Results for crystals that contain sulfur: maximum zone-centre phonon frequency without LO shift and minimum optical phonon frequency

For each of 10 crystals that contain sulfur, we calculated the maximum zone-centre phonon frequency without LO shift and minimum optical phonon frequency with PET-OMAD-S+D3(BJ), using UPET 0.3.1, and the results are collected in the table below.

```
crystal    structure  max. phonon at Γ, no LO shift (cm⁻¹)  min. optical phonon at Γ (cm⁻¹)
Al4SeS3         P3m1                                 491.7                            -46.5
Al2SeS         P-3m1                                 479.0                             30.2
Al4TeSe2S       P3m1                                 458.5                            -27.5
WS2         P6_3/mmc                                 439.5                             34.0
RuS2            Pa-3                                 436.9                            179.7
CaAl2S4       spinel                                 416.2                            119.5
MgHfS3          P4mm                                 414.1                            -38.5
MgZn2S3         P3m1                                 393.7                             56.3
SnS2          rutile                                 366.9                            -72.6
Sb2Te2S          R3m                                 211.5                             57.1
```

The maximum zone-centre phonon frequency without LO shift is highest for Al4SeS3 (491.7 cm⁻¹) and lowest for Sb2Te2S (211.5 cm⁻¹). If you compare the minimum optical phonon frequency with the maximum zone-centre phonon frequency without LO shift crystal by crystal, no clear trend appears. Although the maximum zone-centre phonon frequency without LO shift is almost equal for CaAl2S4 (416.2 cm⁻¹) and MgHfS3 (414.1 cm⁻¹), their minimum optical phonon frequency differs clearly, 119.5 cm⁻¹ against -38.5 cm⁻¹. The phonon frequencies in the table include negative values. By convention these represent imaginary frequencies, which indicate that this form of the structure is not stable.